Values for formation energy and mean nearest-neighbour distance of 9 crystals that contain arsenic come from PBE calculations run in VASP.

```
crystal             formation energy (eV/atom)  mean nearest-neighbour distance (Å)
GaBSbAs (P3m1)                          0.2276                                 2.34
In2BSb2As (P3m1)                        0.2000                                 2.48
AlBSbAs (Pm)                            0.1744                                 2.30
Ga4In2As3N3 (P3m1)                     -0.0325                                 2.30
Ta5As6 (P6_3/mcm)                      -0.1965                                 2.61
Al2In2As3P (P1)                        -0.3614                                 2.49
Al4GaAs5 (I-4)                         -0.4590                                 2.48
Ta4Nb4As3P5 (Pm)                       -0.8459                                 2.55
Y2AsPO8 (I-4m2)                        -2.7170                                 1.75
```

In this set, the mean nearest-neighbour distance shows no clear trend with the formation energy. These results say nothing about whether each crystal can be synthesised, and a few of them exist only on paper.